**The degree of spin polarisation near the Fermi level, net spin moment per atom and density of states near the Fermi level of crystals of four elements**

This table holds calculated values of the degree of spin polarisation near the Fermi level, net spin moment per atom and density of states near the Fermi level for 10 crystals of four elements, obtained with PBE in Quantum ESPRESSO 7.5. A relaxation with PBEsol provides the crystal structures used here. The mean atomic mass is given by the formula and is not a calculated result. These results say nothing about whether each crystal can actually be synthesised. Some exist only as computed structures.

| crystal | structure | mean atomic mass (u) | degree of spin polarisation (%) | net moment per atom (μB) | DOS within 0.2 eV of the Fermi level (states/eV per atom) |
|---|---|---|---|---|---|
| MnAl2RePb2 | P-4m2 | 118 | 33 | 0.464 | 0.363 |
| Ba2TaFeO6 | P4/mmm | 61 | 52 | 0.412 | 0.240 |
| La2NiSnO6 | P4/mmm | 55 | 4 | 0.070 | 0.151 |
| Sr2HfRuO6 | I4/m | 55 | 99 | 0.200 | 0.266 |
| La2TiFeO6 | R-3 | 48 | 100 | 0.400 | 0.310 |
| La2CoSiO6 | P4/mmm | 46 | 73 | 0.140 | 0.204 |
| Ti4Cr2CN | P-3m1 | 40 | 5 | 0.495 | 0.658 |
| Y2MnFeO6 | P-6m2 | 38 | 40 | 0.823 | 0.278 |
| Li2HfVO4 | P4/mmm | 38 | 49 | 0.238 | 0.254 |
| ScTiAl2O6 | P-3m1 | 24 | 100 | 0.100 | 0.189 |

Ti4Cr2CN has the highest density of states near the Fermi level in the table, 0.658 states/eV per atom, and La2NiSnO6 has the lowest, 0.151 states/eV per atom. The net spin moment per atom and the density of states near the Fermi level largely go together: a larger net spin moment per atom usually comes with a higher density of states near the Fermi level.

The tendency does not hold for Ba2TaFeO6 and Sr2HfRuO6. With 0.412 μB against 0.200 μB, Ba2TaFeO6 has the larger net spin moment per atom, yet its density of states near the Fermi level is lower: 0.240 states/eV per atom against 0.266 states/eV per atom. Another exception appears with Y2MnFeO6 and MnAl2RePb2. The net spin moment per atom of Y2MnFeO6 is larger, 0.823 μB compared with 0.464 μB for MnAl2RePb2, but its density of states near the Fermi level (0.278 states/eV per atom) is lower than that of MnAl2RePb2 (0.363 states/eV per atom). For the crystals that contain titanium, 3 in number, the mean density of states near the Fermi level is 0.386 states/eV per atom, while the remaining crystals average 0.251 states/eV per atom.